# Films that contain arsenic: mean nearest-neighbour distance, minimum direct gap, surface energy and ionisation energy

For 9 films that contain arsenic, the mean nearest-neighbour distance, minimum direct gap, surface energy and ionisation energy given here were computed with r2SCAN, using VASP.

```
crystal            crystal structure    film  mean nearest-neighbour distance (Å)  minimum direct gap (eV)  surface energy (J/m²)  ionisation energy (eV)
In3Sb2As(010)                   Imm2  13.5 Å                                2.711                    0.584                   0.44                     4.8
In3SbAsP(100)                   Imm2   8.9 Å                                2.624                    0.938                   0.51                     4.9
In2AsN(100)                   Pmn2_1   5.8 Å                                2.234                    0.995                   0.62                     5.3
BaAgAs(11-20)               P6_3/mmc   4.6 Å                                2.778                    1.010                   0.73                     3.4
AlGa2Sb2As(11-20)               P3m1   8.5 Å                                2.545                    1.245                   0.56                     5.0
In4AsP3(010)                      Cm   6.3 Å                                2.540                    1.531                   0.65                     5.6
GaAs(11-20)                 wurtzite   6.1 Å                                2.432                    1.633                   0.67                     5.6
AgPbAsS3(001)                 P2_1/c   3.6 Å                                2.394                    1.978                   0.22                     5.3
Al2AsP(100)                   Pmn2_1   3.9 Å                                2.316                    2.533                   0.73                     6.1
```

Crystals with a larger minimum direct gap tend to have a higher ionisation energy as well, though the trend is not strict. Among the crystals that break the pattern are BaAgAs(11-20) and In3SbAsP(100), where a larger minimum direct gap for BaAgAs(11-20) (1.010 eV against 0.938 eV) goes with a lower ionisation energy (3.4 eV against 4.9 eV). No crystal here exceeds Al2AsP(100) in minimum direct gap, and none falls below In3Sb2As(010), whose value of 0.584 eV compares with 2.533 eV for Al2AsP(100). A mean minimum direct gap of 0.922 eV is found for the 3 crystals that contain antimony, compared with 1.613 eV for all other entries.